## Point defects in crystals that contain iridium: density of states near the Fermi level, distance to the site's neighbours and change in volume per atom

The table below lists the density of states near the Fermi level, distance to the site's neighbours and change in volume per atom of 7 point defects in crystals that contain iridium. All values were calculated with r2SCAN in the unnamed code.

| crystal | crystal structure | defect | DOS within 0.4 eV of the Fermi level (states/eV per atom) | mean distance to neighbours (Å) | change in volume (%) |
|---|---|---|---|---|---|
| NbIr3 | Cu3Au type | 8.33% Co | 0.404 | 2.7155 | −1.459 |
| IrO2 | P4_2/mnm | Sr-doped, cell of 24 atoms | 0.546 | 2.2747 | 5.689 |
| IrRu | Cm | Mo-doped, cell of 30 atoms | 0.872 | 2.7043 | 0.367 |
| Cr3Ir | Pm-3n | Pt-doped, cell of 32 atoms | 1.307 | 2.6019 | 0.230 |
| Ir3Si | I4/mcm | 12.5% Ge | 0.544 | 2.5567 | 0.521 |
| AlInIr6 | P4/mmm | Co-doped, cell of 32 atoms | 0.919 | 2.7715 | −0.438 |
| Ir | fcc | Mo-doped, cell of 27 atoms | 0.781 | 2.6908 | 0.204 |

In most cases, a larger change in volume per atom was accompanied by a smaller distance to the site's neighbours. A comparison of Mo-doped IrRu and Pt-doped Cr3Ir gave a contrary result: Mo-doped IrRu had a larger change in volume per atom (0.367 %, against 0.230 % for Pt-doped Cr3Ir), but its distance to the site's neighbours was larger (2.7043 Å, against 2.6019 Å). The change in volume per atom ranged from −1.459 % for NbIr3 with 8.33% Co to 5.689 % for Sr-doped IrO2.